### Calculated minimum direct gap, ionisation energy and electron affinity for films that contain gallium

For 6 films that contain gallium, minimum direct gap, ionisation energy and electron affinity were calculated with vdW-DF2 in SIESTA 5.4.2. The table sums up what came out. The crystal structures had been relaxed beforehand with r2SCAN.

```
crystal           crystal structure    film  minimum direct gap (eV)  ionisation energy (eV)  electron affinity (eV)
GaCuSe2(110)                  I-42d   5.9 Å                    1.152                   5.520                     4.6
GaIn2SbAs2(100)                Imm2   8.6 Å                    0.840                   4.953                     4.1
AlGa2As2P(010)                 Imm2   7.9 Å                    1.430                   5.299                     4.0
ScAl2GaO6(10-10)              P-3m1  10.9 Å                    2.418                   6.299                     3.9
Al4GaSb5(100)                  Imm2   8.7 Å                    0.939                   4.840                     3.9
LiGaSe2(110)                  I-42d   4.2 Å                    2.772                   6.110                     3.5
```

In most cases a higher ionisation energy goes along with a larger minimum direct gap. Compare GaCuSe2(110) with AlGa2As2P(010): GaCuSe2(110) has the higher ionisation energy, 5.520 eV against 5.299 eV, and still its minimum direct gap is smaller, 1.152 eV against 1.430 eV. LiGaSe2(110) comes out on top for minimum direct gap with 2.772 eV, while GaIn2SbAs2(100) sits at the bottom with 0.840 eV.